Each of the 11 crystals of three elements below is given with its maximum zone-centre phonon frequency without LO shift, Young's modulus and minimum direct gap. These were calculated with PBEsol in VASP 6.6.1.

| crystal | structure | max. phonon at Γ, no LO shift (cm⁻¹) | Young's modulus (GPa) | minimum direct gap (eV) |
|---|---|---|---|---|
| CsKS | half-Heusler | 144 | 14.9 | 2.58 |
| Tl3I2Br | P4/mmm | 98 | 26.3 | 1.68 |
| RbCdBr3 | cubic perovskite | 163 | 32.9 | 1.22 |
| Cd3SeS2 | I-4m2 | 280 | 45.7 | 0.77 |
| Li2HCl | R-3m | 746 | 54.1 | 3.90 |
| Sr3SeS2 | P-3m1 | 254 | 80.5 | 2.61 |
| Al8BiAs7 | Pmm2 | 375 | 93.2 | 0.55 |
| VInC2 | R3m | 823 | 126.9 | 1.17 |
| CuBS2 | I-42d | 658 | 171.8 | 1.63 |
| ZrSi5N8 | F-43m | 1051 | 350.8 | 3.42 |
| Si5SnN8 | R-3m | 904 | 504.1 | 2.42 |

The maximum zone-centre phonon frequency without LO shift ranges from 98 cm⁻¹ for Tl3I2Br to 1051 cm⁻¹ for ZrSi5N8. Where the maximum zone-centre phonon frequency without LO shift is higher, the Young's modulus is mostly higher as well. Compare Li2HCl and Al8BiAs7. The maximum zone-centre phonon frequency without LO shift is higher for Li2HCl (746 cm⁻¹) than for Al8BiAs7 (375 cm⁻¹). The Young's modulus is lower for Li2HCl (54.1 GPa) than for Al8BiAs7 (93.2 GPa).